# Longitudinal speed of sound and mean nearest-neighbour distance of crystals that contain antimony

Below are the longitudinal speed of sound and mean nearest-neighbour distance for 11 crystals that contain antimony, calculated with AM05 as implemented in VASP 6.6.1.

```
crystal,longitudinal speed of sound (km/s),mean nearest-neighbour distance (Å)
KAg2Sb (Heusler),2.913,3.10
In4Sb3P (P-43m),3.727,2.69
KLi2Sb (Heusler),3.788,3.10
In3Sb2P (Imm2),3.803,2.65
GaSb (zinc blende),4.029,2.65
AlGa2Sb3 (I-4m2),4.250,2.66
Al3SbAs2 (I-4m2),5.329,2.51
BSb (zinc blende),5.990,2.27
B4Sb3As (P-43m),6.289,2.17
B2SbAs (P-4m2),6.657,2.14
B4SbAs3 (P-43m),7.121,2.11
```

On the whole, a higher longitudinal speed of sound goes along with a smaller mean nearest-neighbour distance in this set. The trend breaks for AlGa2Sb3 relative to In3Sb2P, where a higher longitudinal speed of sound (4.250 km/s rather than 3.803 km/s) comes with a mean nearest-neighbour distance that is larger, namely 2.66 Å rather than 2.65 Å.

For the 4 crystals that contain boron, the mean longitudinal speed of sound is 6.514 km/s. The rest of the table averages 3.977 km/s. The longitudinal speed of sound spans from 2.913 km/s for KAg2Sb up to 7.121 km/s for B4SbAs3.